All volume per atom, formation energy and band gap values for the 16 crystals that contain germanium below were calculated in the unnamed code at the r2SCAN+D3(BJ)-ATM level.

```json
[
  {"crystal": "Hf2SiGeO8", "structure": "I-4m2", "volume per atom (Å³)": 11.2, "formation energy (eV/atom)": -3.1529, "band gap (eV)": 5.7},
  {"crystal": "ZrGeO4", "structure": "P2/c", "volume per atom (Å³)": 12.2, "formation energy (eV/atom)": -2.6579, "band gap (eV)": 4.0},
  {"crystal": "SiGeO4", "structure": "P-42_1m", "volume per atom (Å³)": 8.5, "formation energy (eV/atom)": -2.3740, "band gap (eV)": 4.0},
  {"crystal": "SiGeO4", "structure": "Cmmm", "volume per atom (Å³)": 8.5, "formation energy (eV/atom)": -2.3704, "band gap (eV)": 4.1},
  {"crystal": "Ga2SiGeO7", "structure": "Cm", "volume per atom (Å³)": 10.9, "formation energy (eV/atom)": -2.2398, "band gap (eV)": 3.6},
  {"crystal": "In2SiGeO7", "structure": "Cm", "volume per atom (Å³)": 12.4, "formation energy (eV/atom)": -2.1957, "band gap (eV)": 3.2},
  {"crystal": "Cs4GeSnI7Cl5", "structure": "P1", "volume per atom (Å³)": 39.0, "formation energy (eV/atom)": -1.4473, "band gap (eV)": 0.8},
  {"crystal": "Cs4GeSnI12", "structure": "R-3m", "volume per atom (Å³)": 43.4, "formation energy (eV/atom)": -1.2456, "band gap (eV)": 0.0},
  {"crystal": "MgGeN2", "structure": "Pna2_1", "volume per atom (Å³)": 11.6, "formation energy (eV/atom)": -0.7776, "band gap (eV)": 3.4},
  {"crystal": "GeSn2Se3S3", "structure": "P31m", "volume per atom (Å³)": 23.9, "formation energy (eV/atom)": -0.3990, "band gap (eV)": 0.9},
  {"crystal": "InGeTe3", "structure": "P-31m", "volume per atom (Å³)": 32.2, "formation energy (eV/atom)": -0.2673, "band gap (eV)": 0.8},
  {"crystal": "GaInGe2Te6", "structure": "P312", "volume per atom (Å³)": 31.2, "formation energy (eV/atom)": -0.2091, "band gap (eV)": 0.5},
  {"crystal": "GeBiTe3", "structure": "P-31m", "volume per atom (Å³)": 34.4, "formation energy (eV/atom)": -0.1897, "band gap (eV)": 0.6},
  {"crystal": "CdGeAs2", "structure": "I-42d", "volume per atom (Å³)": 24.9, "formation energy (eV/atom)": -0.1393, "band gap (eV)": 0.2},
  {"crystal": "Hg2GeSnAs4", "structure": "I-4", "volume per atom (Å³)": 26.6, "formation energy (eV/atom)": -0.0172, "band gap (eV)": 0.0},
  {"crystal": "W2MoSiGe5", "structure": "C2", "volume per atom (Å³)": 14.6, "formation energy (eV/atom)": 0.0340, "band gap (eV)": 0.0}
]
```

There is a general tendency for the band gap to be smaller in crystals whose formation energy is higher. The tendency does not hold for every pair. GeBiTe3 has the higher formation energy (−0.1897 eV/atom against −1.2456 eV/atom for Cs4GeSnI12), yet its band gap of 0.6 eV is larger than that of Cs4GeSnI12, at 0.0 eV. Of all the crystals in the table, W2MoSiGe5 shows the highest formation energy (0.0340 eV/atom) and Hf2SiGeO8 the lowest (−3.1529 eV/atom). The 6 crystals that contain oxygen have a mean formation energy of −2.4985 eV/atom, while the remaining ones average −0.4658 eV/atom.